For 13 crystals that contain niobium, the volume per atom, density and maximum atomic spin moment were calculated with rev-vdW-DF2. The calculations were run in VASP, and the results are collected in the table.

| crystal | volume per atom (Å³) | density (g/cm³) | max. spin moment of an atom (μB) |
|---|---|---|---|
| HfNbCr2N2 (P4mm) | 11.48 | 9.727 | 0.0 |
| NbReMo2S8 (P3m1) | 18.07 | 5.572 | 0.3 |
| NbVSe2S2 (P-3m1) | 19.26 | 5.259 | 0.5 |
| ZrNbVS6 (P3m1) | 19.41 | 4.062 | 1.1 |
| NbFeS4 (P-6m2) | 17.58 | 4.362 | 1.4 |
| NbFeTe2S2 (P-6m2) | 20.93 | 6.189 | 1.6 |
| NbMnS4 (Amm2) | 18.02 | 4.240 | 2.3 |
| NbCrSe4 (Pmn2_1) | 21.36 | 5.970 | 2.4 |
| TaNbCr2Se8 (Pm) | 21.54 | 6.486 | 2.5 |
| NbFeSn2O6 (Pmm2) | 13.79 | 5.808 | 3.9 |
| NbMnI6 (P-31m) | 35.00 | 5.392 | 4.1 |
| NbMnBr6 (P-31m) | 28.57 | 4.558 | 4.1 |
| NbMnCl6 (P-31m) | 24.38 | 3.070 | 4.1 |

Crystals with a larger volume per atom tend to have a larger maximum atomic spin moment as well. ZrNbVS6 and NbFeSn2O6 go against this. Although the volume per atom of ZrNbVS6 (19.41 Å³) is larger than that of NbFeSn2O6 (13.79 Å³), a smaller maximum atomic spin moment is obtained for ZrNbVS6: 1.1 μB against 3.9 μB. Among the listed crystals, 4 contain manganese. Their mean maximum atomic spin moment is 3.6 μB, against 1.5 μB for the others. For NbReMo2S8 and NbMnS4, almost equal values of volume per atom are found, 18.07 Å³ and 18.02 Å³, while the maximum atomic spin moment differs clearly: 0.3 μB against 2.3 μB.